Here are ionisation energy and band gap for 14 films with (11-20) faces that contain selenium. All values come from r2SCAN calculations run in VASP.

| crystal | crystal structure | film | ionisation energy (eV) | band gap (eV) |
|---|---|---|---|---|
| MgZn2Se3(11-20) | P3m1 | 6.1 Å | 6.0 | 2.7 |
| MgHgTeSe(11-20) | R3m | 6.7 Å | 5.5 | 1.8 |
| CdPbSeS(11-20) | R3m | 6.1 Å | 5.2 | 1.9 |
| Zn2Cd3Se2S3(11-20) | R3m | 8.1 Å | 6.1 | 2.1 |
| SnPbSe2(11-20) | R-3m | 13.0 Å | 4.6 | 0.9 |
| SnPb4Se3S2(11-20) | R-3m | 4.2 Å | 4.7 | 1.6 |
| ZnSe(11-20) | wurtzite | 8.1 Å | 6.1 | 2.7 |
| Cd5SeS4(11-20) | R3m | 4.2 Å | 6.2 | 2.5 |
| MgCdSe2(11-20) | R3m | 4.3 Å | 6.4 | 2.9 |
| ZnCd4Te4Se(11-20) | R3m | 6.7 Å | 5.6 | 1.9 |
| CdSe(11-20) | wurtzite | 4.3 Å | 6.2 | 2.5 |
| LaSeF(11-20) | P6_3/mmc | 4.2 Å | 6.2 | 2.3 |
| Hg2SeS(11-20) | P3m1 | 8.5 Å | 5.7 | 1.1 |
| Cd2HgTe2Se(11-20) | P3m1 | 9.0 Å | 5.5 | 1.3 |

MgCdSe2(11-20) comes out with the highest ionisation energy, 6.4 eV. The lowest ionisation energy belongs to SnPbSe2(11-20), at 4.6 eV. Band gap and ionisation energy tend to go up together here: where the band gap is larger, the ionisation energy is mostly higher as well. Compare CdPbSeS(11-20) with Hg2SeS(11-20): band gap is 1.9 eV and 1.1 eV, ionisation energy is 5.2 eV and 5.7 eV. So CdPbSeS(11-20) has the larger band gap but the lower ionisation energy. MgZn2Se3(11-20) also goes against the trend when compared with LaSeF(11-20). It has the larger band gap, 2.7 eV to 2.3 eV, and still its ionisation energy of 6.0 eV is lower than the 6.2 eV found for LaSeF(11-20). On average, the ionisation energy is 4.8 eV for the 3 crystals that contain lead and 6.0 eV for the others.